**Films with (11-20) faces that contain oxygen compared by mean nearest-neighbour distance, ionisation energy, electron affinity and band gap**

Here are 14 films with (11-20) faces that contain oxygen with their mean nearest-neighbour distance, ionisation energy, electron affinity and band gap, all calculated with r2SCAN in VASP.

| crystal | crystal structure | film | mean nearest-neighbour distance (Å) | ionisation energy (eV) | electron affinity (eV) | band gap (eV) |
|---|---|---|---|---|---|---|
| BaSrO2(11-20) | P-6m2 | 7.3 Å | 2.444 | 2.0 | 0.69 | 1.282 |
| KClO3(11-20) | R3m | 11.4 Å | 1.750 | 6.8 | 0.88 | 5.856 |
| LaLuO3(11-20) | P3m1 | 3.7 Å | 2.151 | 4.7 | 1.32 | 3.346 |
| La2SO2(11-20) | P-3m1 | 8.0 Å | 2.423 | 4.4 | 1.45 | 2.906 |
| LaCuO2(11-20) | R-3m | 3.8 Å | 1.896 | 4.2 | 1.50 | 2.684 |
| KNO3(11-20) | R3m | 5.5 Å | 1.552 | 6.4 | 2.54 | 3.881 |
| ScAlO3(11-20) | R-3 | 10.0 Å | 1.897 | 6.6 | 2.54 | 4.037 |
| KIO3(11-20) | R3m | 12.3 Å | 2.000 | 6.2 | 2.74 | 3.476 |
| Al2O3(11-20) | R3m | 7.5 Å | 1.788 | 7.0 | 2.98 | 3.972 |
| ScInO3(11-20) | P3m1 | 8.4 Å | 2.046 | 6.1 | 3.48 | 2.615 |
| LiNbO3(11-20) | R3c | 10.3 Å | 1.876 | 7.3 | 3.71 | 3.593 |
| CdO(11-20) | wurtzite | 3.6 Å | 2.214 | 5.8 | 4.34 | 1.511 |
| ZnCdO2(11-20) | R3m | 6.9 Å | 1.963 | 5.8 | 4.64 | 1.165 |
| CdGeO3(11-20) | R-3c | 7.9 Å | 1.928 | 6.8 | 5.29 | 1.498 |

Crystals with a larger band gap mostly have a smaller mean nearest-neighbour distance, though not without exception. Compare La2SO2(11-20) with ZnCdO2(11-20). The band gap is 2.906 eV for La2SO2(11-20) and 1.165 eV for ZnCdO2(11-20). The mean nearest-neighbour distance is 2.423 Å and 1.963 Å. So La2SO2(11-20) has the larger band gap and yet the larger mean nearest-neighbour distance.